# Calculated volume per atom and formation energy for crystals of space group P4/mmm that contain nickel

The table below covers 12 crystals of space group P4/mmm that contain nickel. The volume per atom and formation energy in it were calculated with PBEsol, using SIESTA.

| crystal | volume per atom (Å³) | formation energy (eV/atom) |
|---|---|---|
| Cs4NiPtH4 | 23.15 | −0.198 |
| Rb4NiPtH4 | 21.24 | −0.135 |
| NbInNi2 | 14.85 | −0.138 |
| Ti2ZnNi | 13.82 | −0.283 |
| Ti2NiRh | 13.75 | −0.565 |
| NiPd | 12.61 | 0.049 |
| TiNiSi2 | 12.49 | −0.602 |
| Mn2ZnNi | 12.30 | 0.026 |
| Al5CoNi4 | 11.72 | −0.637 |
| Zn3Ni2Cu | 11.69 | −0.244 |
| ZnFe2Ni | 11.34 | −0.062 |
| ZnCo2Ni | 10.90 | −0.012 |

If you try to match formation energy against volume per atom, nothing systematic comes out here. Among these crystals, Cs4NiPtH4 has the largest volume per atom, 23.15 Å³, while ZnCo2Ni has the smallest, 10.90 Å³.